This table lists volume per atom, maximum zone-centre phonon frequency without LO shift, density and minimum optical phonon frequency for 7 crystals of space group P6_3mc that contain sulfur. All values were calculated with PET-MAD-S 1.6 in UPET 0.3.1.

| crystal | volume per atom (Å³) | max. phonon at Γ, no LO shift (cm⁻¹) | density (g/cm³) | min. optical phonon at Γ (cm⁻¹) |
|---|---|---|---|---|
| MgS | 22.7 | 402 | 2.1 | 63.90 |
| ZnS | 19.6 | 334 | 4.1 | 55.41 |
| Zn2SeS | 21.1 | 322 | 4.7 | 44.78 |
| ZnHgS2 | 22.7 | 322 | 6.0 | 20.77 |
| Cd2SeS | 27.0 | 283 | 5.2 | 27.15 |
| HgS | 26.1 | 279 | 7.4 | 17.89 |
| Hg2SeS | 27.9 | 246 | 7.6 | 18.63 |

The volume per atom ranges from 19.6 Å³ for ZnS to 27.9 Å³ for Hg2SeS. Crystals with a larger volume per atom mostly have a lower maximum zone-centre phonon frequency without LO shift. Compare MgS with Zn2SeS. The volume per atom of MgS, 22.7 Å³, is larger than the 21.1 Å³ of Zn2SeS. The maximum zone-centre phonon frequency without LO shift of MgS, 402 cm⁻¹, is higher than the 322 cm⁻¹ of Zn2SeS. This goes against the tendency.